## Density of states near the Fermi level and defect formation energy for point defects in crystals that contain lithium

I calculated the density of states near the Fermi level and defect formation energy of 10 point defects in crystals that contain lithium with PBE, using GPAW 26.7.0, and put the results in the table below.

```
crystal     crystal structure                                                      defect  DOS within 0.4 eV of the Fermi level (states/eV per atom)  defect formation energy (eV)
Li4Ga2PdPt                R3m                         Ga-on-Pt antisite, cell of 32 atoms                                                      0.325                           1.3
Li2InPd                 F-43m                         Li-on-Pd antisite, cell of 32 atoms                                                      0.373                           1.0
Li4In2CdPd                R3m                                Cd vacancy, cell of 31 atoms                                                      0.348                           1.0
NaLiAg6                  C2/m                                Na vacancy, cell of 31 atoms                                                      0.269                           0.8
Li3Mg2                   C2/m       Li vacancy (next to 10 Li and 4 Mg), cell of 34 atoms                                                      0.454                           0.7
Li2Cd4AgAu                R3m  Cd vacancy (next to 1 Ag, 1 Au and 6 Li), cell of 31 atoms                                                      0.303                           0.7
Li                        bcc                           Li interstitial, cell of 33 atoms                                                      0.470                           0.6
NaLiHg                  P-6m2                         Li-on-Hg antisite, cell of 36 atoms                                                      0.452                           0.4
LiIn2Pt               Heusler                         Pt-on-In antisite, cell of 32 atoms                                                      0.293                           0.0
Li2Ga4PtRh               R-3m                         Rh-on-Li antisite, cell of 32 atoms                                                      0.328                          -0.2
```

- I get the highest defect formation energy for the Ga-on-Pt antisite in Li4Ga2PdPt, 1.3 eV, and the lowest defect formation energy for the Rh-on-Li antisite in Li2Ga4PtRh, -0.2 eV.
- For these entries the density of states near the Fermi level and the defect formation energy look unrelated, at least without a clear trend one way or the other.
- The density of states near the Fermi level of the Ga-on-Pt antisite in Li4Ga2PdPt (0.325 states/eV per atom) is very close to that of the Rh-on-Li antisite in Li2Ga4PtRh (0.328 states/eV per atom). Their defect formation energy is not: I get 1.3 eV and -0.2 eV.

All defects here are neutral, with energies given for atoms exchanged with the pure elements.